**Crystals that contain sulfur compared by density, band gap and mean nearest-neighbour distance**

We ran PBE+D3(BJ) calculations in CP2K for 14 crystals that contain sulfur, and the table gives their density, band gap and mean nearest-neighbour distance.

```json
[
  {"crystal": "Cd2SeSO8", "structure": "Amm2", "density (g/cm³)": 4.59, "band gap (eV)": 2.01, "mean nearest-neighbour distance (Å)": 1.707},
  {"crystal": "SrCuBiS3", "structure": "Cmcm", "density (g/cm³)": 5.73, "band gap (eV)": 1.70, "mean nearest-neighbour distance (Å)": 2.546},
  {"crystal": "CdPbS2", "structure": "P3m1", "density (g/cm³)": 5.24, "band gap (eV)": 1.17, "mean nearest-neighbour distance (Å)": 2.628},
  {"crystal": "Zn4Te3S", "structure": "P-43m", "density (g/cm³)": 5.37, "band gap (eV)": 1.07, "mean nearest-neighbour distance (Å)": 2.486},
  {"crystal": "NaS", "structure": "P-62m", "density (g/cm³)": 2.12, "band gap (eV)": 0.77, "mean nearest-neighbour distance (Å)": 2.494},
  {"crystal": "Cd3Se2S", "structure": "Imm2", "density (g/cm³)": 5.29, "band gap (eV)": 0.68, "mean nearest-neighbour distance (Å)": 2.581},
  {"crystal": "Cd6Te4SeS", "structure": "P3", "density (g/cm³)": 5.58, "band gap (eV)": 0.39, "mean nearest-neighbour distance (Å)": 2.682},
  {"crystal": "Ga4TeSeS2", "structure": "P3m1", "density (g/cm³)": 4.68, "band gap (eV)": 0.28, "mean nearest-neighbour distance (Å)": 2.449},
  {"crystal": "AgAuS", "structure": "Fddd", "density (g/cm³)": 9.03, "band gap (eV)": 0.27, "mean nearest-neighbour distance (Å)": 2.433},
  {"crystal": "SnS2", "structure": "P6_3/mmc", "density (g/cm³)": 4.64, "band gap (eV)": 0.00, "mean nearest-neighbour distance (Å)": 2.661},
  {"crystal": "In2CS", "structure": "P3m1", "density (g/cm³)": 5.39, "band gap (eV)": 0.00, "mean nearest-neighbour distance (Å)": 2.290},
  {"crystal": "GeSnCS", "structure": "R3m", "density (g/cm³)": 4.93, "band gap (eV)": 0.00, "mean nearest-neighbour distance (Å)": 2.225},
  {"crystal": "In2TeS2", "structure": "I4/mmm", "density (g/cm³)": 5.92, "band gap (eV)": 0.00, "mean nearest-neighbour distance (Å)": 2.830},
  {"crystal": "NaS", "structure": "zinc blende", "density (g/cm³)": 1.51, "band gap (eV)": 0.00, "mean nearest-neighbour distance (Å)": 2.701}
]
```

Knowing the mean nearest-neighbour distance of a crystal in this table tells little about its band gap. Of the crystals in the table, 4 contain cadmium. Their mean band gap is 1.06 eV, and that of the others is 0.41 eV.